The table lists 12 films with (11-20) faces. For each, it gives the work function and mean nearest-neighbour distance. All values were calculated with PBEsol in VASP 6.6.1.

| crystal | crystal structure | film | work function (eV) | mean nearest-neighbour distance (Å) |
|---|---|---|---|---|
| TiMoC(11-20) | P3m1 | 4.5 Å | 3.60 | 2.0245 |
| Li5Ag2Pd7(11-20) | – | 10 Å, Ag at the surface | 4.55 | 2.5508 |
| NiS(11-20) | R3m | 9.4 Å | 5.30 | 2.1837 |
| AlAg(11-20) | WC type | 5.8 Å | 4.11 | 2.6462 |
| ZrBeSi(11-20) | P6_3/mmc | 5.6 Å | 4.41 | 2.3538 |
| Na6BiSb(11-20) | P-6m2 | 8.0 Å | 3.55 | 3.0638 |
| PdSb(11-20) | NiAs type | 6.1 Å | 4.62 | 2.6452 |
| TaC(11-20) | WC type | 9.1 Å | 4.17 | 2.1615 |
| AuPd(11-20) | R-3m | 4.2 Å | 5.13 | 2.7123 |
| ZrHf(11-20) | – | 8 Å, Hf at the surface | 3.19 | 2.9923 |
| TaNbN(11-20) | P3m1 | 6.2 Å | 3.69 | 2.0747 |
| Co2NiSi6(11-20) | P-3m1 | 5.6 Å | 4.90 | 2.2826 |

In this set, the work function does not follow the mean nearest-neighbour distance in any clear way. Compare NiS(11-20) with TaC(11-20). The mean nearest-neighbour distance is almost equal, 2.1837 Å against 2.1615 Å. The work function is not: 5.30 eV against 4.17 eV.